This table holds calculated gap between filled and empty levels, distance to the site's neighbours and change in volume per atom for 10 vanadium-doped crystals. The method is PBE, the program GPAW 26.7.0.

```
crystal     crystal structure                                                               defect  gap between filled and empty levels (eV)  mean distance to neighbours (Å)  change in volume (%)
GaF3                     R-3c                                            V-doped, cell of 32 atoms                                      0.44                             1.96                 0.817
Si2Ge3SnN8                 Pm                                            V-doped, cell of 28 atoms                                      0.30                             1.87                 0.742
Ge3N4                  P6_3/m                                            V-doped, cell of 28 atoms                                      0.23                             1.87                 0.642
WSBr                    F-43m                                            V-doped, cell of 24 atoms                                      0.10                             2.30                -0.090
Ti2Pt2SiGe                R3m  V-doped, −0.8% biaxial strain in the (0001) plane, cell of 24 atoms                                      0.00                             2.80                -0.214
Cr2MoSi6                 C222                                            V-doped, cell of 36 atoms                                      0.00                             2.54                -0.614
Ti2Si3C5                 P3m1                                            V-doped, cell of 30 atoms                                      0.00                             1.93                -0.889
Hf2Nb4C5                   C2                                            V-doped, cell of 33 atoms                                      0.00                             2.17                -0.915
MoP2                 P6_3/mmc                                            V-doped, cell of 24 atoms                                      0.00                             2.37                -0.941
TiO2                     Pnma                                            V-doped, cell of 24 atoms                                      0.56                             1.88                -1.217
```

A larger gap between filled and empty levels tends to go with a smaller distance to the site's neighbours. Compare V-doped WSBr with V-doped Ti2Si3C5: gap between filled and empty levels 0.10 eV against 0.00 eV, distance to the site's neighbours 2.30 Å against 1.93 Å. The gap between filled and empty levels of V-doped WSBr is larger, and still its distance to the site's neighbours is larger.